For 8 crystals that contain molybdenum I calculated the band gaps with r2SCAN in GPAW. The results are in the table that follows. The crystal structures were relaxed beforehand with r2SCAN+D3(BJ). The mean atomic mass in the table is not a calculated result. It follows directly from the chemical formula.

```
crystal          mean atomic mass (u)  band gap (eV)
Mo2TeSe2S (Pm)                     85          0.717
W3MoS8 (R3m)                       75          1.085
TaW2MoS8 (P3m1)                    75          0.000
NbMoSe2S2 (Cm)                     68          0.000
WMoS4 (P-6m2)                      68          0.952
HfMoS4 (P-6m2)                     67          0.000
MoSnS4 (P-6m2)                     57          0.210
MoS2 (P6_3/mmc)                    53          0.995
```

Within this table, the mean atomic mass does not follow the band gap in either direction.